**Effective electron mass, effective hole mass and band gap of crystals of four elements**

Calculations with PBE+D3(BJ), run in Quantum ESPRESSO, gave the effective electron mass, effective hole mass and band gap of 15 crystals of four elements, which are listed in the table. The column for mean atomic mass was filled in from the formulas, not from the calculations.

```
crystal,structure,electron mass (mₑ),hole mass (mₑ),mean atomic mass (u),band gap (eV)
LiS2ClO2,Imm2,2.245,1.55,23.1,1.9
Sb2AsPO8,Pm,0.818,0.80,39.8,3.2
AlGaB2N4,P-6m2,0.760,0.56,21.8,2.0
AlIn2B3N6,P-6,0.699,2.06,31.1,2.1
Al2B4PN5,Amm2,0.465,1.13,16.5,1.0
Na2Be2SbAs,P-6m2,0.457,0.31,43.4,0.7
K2Be2SbAs,P-6m2,0.454,0.31,48.8,0.5
BiSbBr2O2,Imma,0.394,1.28,87.1,1.7
BiSb3Br4O4,I4mm,0.383,0.90,79.8,1.6
Bi4S4I3Cl,Pm,0.374,0.61,115.0,1.5
MgCd2SnO4,Amm2,0.349,0.65,54.0,0.6
Bi4Se3SCl4,Pm,0.344,2.72,103.9,1.7
CdHgI2Br2,Pmm2,0.247,0.65,121.1,1.4
NaAuICl,Pmm2,0.237,1.12,95.6,0.8
Li2Be2SbAs,P-6m2,0.188,0.32,38.1,0.9
```

A larger effective electron mass tended to go with a lower mean atomic mass in this set. Comparing BiSbBr2O2 with Li2Be2SbAs went against the tendency: the effective electron mass of BiSbBr2O2 was larger (0.394 mₑ against 0.188 mₑ), yet its mean atomic mass was higher (87.1 u against 38.1 u). LiS2ClO2 gave the largest effective electron mass of all the crystals listed (2.245 mₑ), and Li2Be2SbAs gave the smallest effective electron mass (0.188 mₑ). MgCd2SnO4 and Bi4Se3SCl4 had nearly the same effective electron mass (0.349 mₑ and 0.344 mₑ) but a clearly different mean atomic mass: 54.0 u against 103.9 u. Splitting the table gave a mean effective electron mass of 0.988 mₑ for the 3 crystals that contain sulfur and of 0.454 mₑ for the rest. The band gaps came from PBE+D3(BJ), which usually gives values below those measured.